The table lists the volume per atom and Fermi velocity of 8 crystals of the CsCl type, calculated with MS2 in GPAW. Mean atomic masses come from the chemical formulas, not from the calculations.

| crystal | volume per atom (Å³) | mean Fermi velocity (×10⁵ m/s) | mean atomic mass (u) |
|---|---|---|---|
| BaHg | 35.74 | 6.5 | 169 |
| SrHg | 31.24 | 6.5 | 144 |
| CaHg | 26.53 | 8.5 | 120 |
| ScAg | 19.78 | 5.2 | 76 |
| AgHg | 18.75 | 14.3 | 154 |
| CdAg | 18.11 | 15.5 | 110 |
| HfCo | 15.56 | 5.5 | 119 |
| AlCu | 12.91 | 8.7 | 45 |

Crystals with a higher mean atomic mass tend to have a larger volume per atom as well. Despite a mean atomic mass of 154 u, higher than the 120 u of CaHg, AgHg has a volume per atom of 18.75 Å³, which is smaller than the 26.53 Å³ of CaHg. Likewise, the volume per atom of HfCo is smaller than that of ScAg (15.56 Å³ against 19.78 Å³), even though HfCo has the higher mean atomic mass, 119 u compared with 76 u. The 4 crystals that contain mercury have a mean volume per atom of 28.07 Å³, the others 16.59 Å³. With almost equal mean atomic masses, 120 u for CaHg and 119 u for HfCo, the two still differ clearly in volume per atom: 26.53 Å³ against 15.56 Å³.